**Properties of point defects in crystals that contain selenium: gap between filled and empty levels and outward shift of the neighbours**

Listed here are 16 point defects in crystals that contain selenium with their gap between filled and empty levels and outward shift of the neighbours. The values were calculated with PBE, using the unnamed plane-wave code.

<table>
<tr><th>crystal</th><th>crystal structure</th><th>defect</th><th>gap between filled and empty levels (eV)</th><th>mean outward shift of neighbours (Å)</th></tr>
<tr><td>SnSeS</td><td>–</td><td>S-on-Sn antisite (next to 2 S and 4 Se), sheet, cell of 36 atoms</td><td>0.9</td><td>-0.12</td></tr>
<tr><td>AlCuSeS</td><td>Cm</td><td>S vacancy, −2.25% biaxial strain in the (11-20) plane, cell of 35 atoms</td><td>0.6</td><td>-0.60</td></tr>
<tr><td>Cd8TeSe3S4</td><td>Pm</td><td>S-on-Se antisite (site 3 of 3), cell of 32 atoms</td><td>0.2</td><td>-0.08</td></tr>
<tr><td>Zn5TeSe3S</td><td>Imm2</td><td>Se vacancy (site 2 of 3), cell of 29 atoms</td><td>1.3</td><td>-0.10</td></tr>
<tr><td>Zn3Hg3Te2Se3S</td><td>P31m</td><td>Se vacancy, cell of 35 atoms</td><td>0.6</td><td>-0.24</td></tr>
<tr><td>Pt4Se7S</td><td>–</td><td>Pt-on-Se antisite (site 1 of 5), sheet, cell of 24 atoms</td><td>1.2</td><td>0.00</td></tr>
<tr><td>ZnCd3Se4</td><td>P-43m</td><td>Se vacancy, cell of 31 atoms</td><td>1.4</td><td>-0.28</td></tr>
<tr><td>Ge3SnTe2Se2</td><td>Pm</td><td>Te-on-Se antisite (3-fold site), cell of 32 atoms</td><td>0.3</td><td>0.13</td></tr>
<tr><td>MgZnSe2</td><td>P3m1</td><td>Se vacancy (next to 3 Mg and 1 Zn), cell of 35 atoms</td><td>1.7</td><td>-0.34</td></tr>
<tr><td>Cd5Se4S</td><td>Imm2</td><td>S-on-Se antisite (site 2 of 2), cell of 30 atoms</td><td>0.6</td><td>-0.09</td></tr>
<tr><td>Cd4Hg2Se5S</td><td>Cm</td><td>Cd vacancy (site 3 of 4), cell of 35 atoms</td><td>0.0</td><td>-0.13</td></tr>
<tr><td>MgCdSeS</td><td>P3m1</td><td>Se-on-S antisite, cell of 36 atoms</td><td>1.4</td><td>0.09</td></tr>
<tr><td>AlCuSiSe4</td><td>I-4</td><td>Cu-on-Si antisite, cell of 35 atoms</td><td>0.0</td><td>0.07</td></tr>
<tr><td>Ga2CdSe4</td><td>I-4</td><td>Cd-on-Ga antisite (site 2 of 2), cell of 35 atoms</td><td>0.0</td><td>0.20</td></tr>
<tr><td>InCuSe2</td><td>I-42d</td><td>In vacancy, cell of 31 atoms</td><td>0.0</td><td>-0.14</td></tr>
<tr><td>Tl3AsSe2S</td><td>Cm</td><td>As vacancy, cell of 27 atoms</td><td>0.0</td><td>-0.68</td></tr>
</table>

The outward shift of the neighbours ranges from -0.68 Å for the As vacancy in Tl3AsSe2S to 0.20 Å for the Cd-on-Ga antisite in Ga2CdSe4. The outward shift of the neighbours and the gap between filled and empty levels show no clear relation in this table.